Here are transverse speed of sound, Poisson's ratio and basal-plane Drude plasma energy for 11 crystals of space group P3m1 that contain silver. All values come from r2SCAN calculations run in the unnamed code.

```
crystal   transverse speed of sound (km/s)  Poisson's ratio  basal-plane Drude plasma energy (eV)
Al3CoAg                              3.774            0.246                                   5.0
AgRhRu2                              2.856            0.312                                   7.6
AgRhIr2                              2.471            0.318                                   7.8
CuAgIrRu                             2.466            0.323                                   6.8
Ag2RhIr                              2.204            0.334                                   6.3
CuAgRhIr                             2.347            0.334                                   6.1
Cu2AgRh                              2.305            0.351                                   7.2
AlCuAg                               2.268            0.352                                   7.5
AlCuAg2                              2.078            0.357                                   7.2
CuAgRu                               2.290            0.358                                   6.8
AgPdSnSb                             1.642            0.366                                   6.7
```

AgRhIr2 comes out with the highest basal-plane Drude plasma energy, 7.8 eV. The lowest basal-plane Drude plasma energy belongs to Al3CoAg, at 5.0 eV. Sorting by transverse speed of sound leaves the basal-plane Drude plasma energy column without any clear trend.